Computed net spin moment per atom, density, degree of spin polarisation near the Fermi level and density of states near the Fermi level of crystals that contain vanadium

For 13 crystals that contain vanadium, the following table gives the net spin moment per atom, density, degree of spin polarisation near the Fermi level and density of states near the Fermi level. These values come from calculations with PBEsol, carried out in GPAW.

| crystal | net moment per atom (μB) | density (g/cm³) | degree of spin polarisation (%) | DOS within 0.2 eV of the Fermi level (states/eV per atom) |
|---|---|---|---|---|
| VPd3 (Cu3Au type) | 0.301 | 10.834 | 90 | 1.15 |
| TaVO4 (I-4m2) | 0.319 | 6.750 | 91 | 0.50 |
| Ba2VSiS6 (P-3m1) | 0.100 | 4.261 | 97 | 0.37 |
| YVO3 (Imma) | 0.400 | 5.626 | 99 | 0.54 |
| VCrAs2 (P-3m1) | 0.782 | 6.810 | 2 | 0.71 |
| Sc2V2CoCu (P4/mmm) | 0.116 | 5.835 | 2 | 0.78 |
| Cs2HfVBr6 (P-3m1) | 0.100 | 5.372 | 75 | 0.39 |
| VRh2Sn (Heusler) | 0.623 | 10.271 | 53 | 1.49 |
| VWSe4 (Cmmm) | 0.060 | 7.504 | 10 | 0.79 |
| VPt3 (Cu3Au type) | 0.311 | 18.187 | 75 | 1.07 |
| VMnCS (P3m1) | 0.417 | 5.928 | 18 | 0.69 |
| VAl2Ge (P4/mmm) | 0.320 | 5.008 | 4 | 0.61 |
| Li2VSe2 (P-4m2) | 0.600 | 3.565 | 96 | 0.46 |

A general trend links the two properties, in that a higher density usually comes with a higher density of states near the Fermi level. Compare TaVO4 with Sc2V2CoCu: TaVO4 has the higher density, 6.750 g/cm³ against 5.835 g/cm³, while its density of states near the Fermi level of 0.50 states/eV per atom is lower than the 0.78 states/eV per atom of Sc2V2CoCu. VPt3 stands out with a density of 18.187 g/cm³, the highest in the table, while the density of Li2VSe2, at 3.565 g/cm³, is the lowest.